The table lists the ionisation energy and mean nearest-neighbour distance of 6 sheets that contain sulfur, calculated with AM05 in Quantum ESPRESSO.

\begin{tabular}{lrr}
\hline
crystal & ionisation energy (eV) & mean nearest-neighbour distance (Å) \\
\hline
MoS2 & 5.878 & 2.39 \\
PtS2 & 6.251 & 2.37 \\
Zr3HfS8 & 6.286 & 2.54 \\
InS & 6.318 & 2.52 \\
ZrSnS4 & 6.437 & 2.55 \\
HfSnS4 & 6.452 & 2.54 \\
\hline
\end{tabular}

On the whole, the ionisation energy is higher where the mean nearest-neighbour distance is larger. MoS2 goes against this tendency. Its mean nearest-neighbour distance is larger than that of PtS2 (2.39 Å against 2.37 Å), yet its ionisation energy, 5.878 eV, is lower than the 6.251 eV of PtS2. At the top of the range of ionisation energy is HfSnS4 with 6.452 eV. At the bottom is MoS2 with 5.878 eV.